Outward shift of the neighbours and maximum shift of a host atom for a set of germanium vacancies

Listed are 9 germanium vacancies together with their outward shift of the neighbours and maximum shift of a host atom. The values were calculated in LAMMPS with Tersoff.

```
crystal  crystal structure                                                defect  mean outward shift of neighbours (Å)  max. shift of a host atom (Å)
Si9Ge5                 R3m            Ge vacancy (site 2 of 5), cell of 41 atoms                                −0.666                          2.598
SiGe4                 C2/m            Ge vacancy (site 2 of 4), cell of 29 atoms                                −0.630                          2.506
Si11Ge3                R3m  Ge vacancy (next to 3 Ge and 1 Si), cell of 41 atoms                                −0.601                          2.375
SiGe9                  R3m            Ge vacancy (site 7 of 9), cell of 29 atoms                                −0.171                          0.602
SiGe                 I-4m2  Ge vacancy (next to 2 Ge and 2 Si), cell of 29 atoms                                −0.119                          0.558
Si3Ge                 P3m1            Ge vacancy (site 4 of 4), cell of 47 atoms                                 0.199                          0.257
SiGe3                P-4m2  Ge vacancy (next to 2 Ge and 2 Si), cell of 31 atoms                                 0.148                          0.195
Si5Ge3                Pmm2            Ge vacancy (site 3 of 3), cell of 31 atoms                                 0.169                          0.170
SiGe13                 R3m          Ge vacancy (site 10 of 13), cell of 41 atoms                                 0.122                          0.130
```

A tendency can be seen for the outward shift of the neighbours to be smaller in those crystals whose maximum shift of a host atom is larger. The Ge vacancy in Si3Ge and the Ge vacancy in SiGe13 illustrate that the relation is not strict: the Ge vacancy in Si3Ge has the larger maximum shift of a host atom of the two (0.257 Å against 0.130 Å), yet the larger outward shift of the neighbours (0.199 Å against 0.122 Å). The largest outward shift of the neighbours in the table belongs to the Ge vacancy in Si3Ge (0.199 Å), the smallest to the Ge vacancy in Si9Ge5 (−0.666 Å).